# Computed values of work function and maximum atomic spin moment for films that contain nickel

The following table gives the calculated work function and maximum atomic spin moment of 7 films that contain nickel. The calculations were carried out with WC in SIESTA. Prior to these calculations, the structures had been relaxed with PBEsol.

<table>
<tr><th>crystal</th><th>crystal structure</th><th>film</th><th>work function (eV)</th><th>max. spin moment of an atom (μB)</th></tr>
<tr><td>MnGaNi2(100)</td><td>I4/mmm</td><td>5.6 Å</td><td>4.283</td><td>4.13</td></tr>
<tr><td>FeNi2(110)</td><td>I4/mmm</td><td>3.5 Å</td><td>4.570</td><td>3.05</td></tr>
<tr><td>FeCo2Ni(100)</td><td>I-4m2</td><td>3.5 Å</td><td>4.344</td><td>3.02</td></tr>
<tr><td>CoNi(110)</td><td>P4/mmm</td><td>8.6 Å</td><td>4.607</td><td>1.90</td></tr>
<tr><td>CoNi2Cu(110)</td><td>Pmm2</td><td>6.0 Å</td><td>5.083</td><td>1.77</td></tr>
<tr><td>NiPt2(0001)</td><td>CdI2 type</td><td>6.5 Å</td><td>5.461</td><td>1.01</td></tr>
<tr><td>Ni3Pd(110)</td><td>Pmmm</td><td>4.1 Å</td><td>5.005</td><td>0.78</td></tr>
</table>

At one end of the range lies MnGaNi2(100), with a maximum atomic spin moment of 4.13 μB, and at the other end lies Ni3Pd(110), with a maximum atomic spin moment of 0.78 μB. Crystals with a larger maximum atomic spin moment tend to have a smaller work function. The tendency does not hold for FeNi2(110) and FeCo2Ni(100). Here FeNi2(110) has the larger maximum atomic spin moment (3.05 μB, against 3.02 μB for FeCo2Ni(100)), but its work function, 4.570 eV, is larger than the 4.344 eV found for FeCo2Ni(100).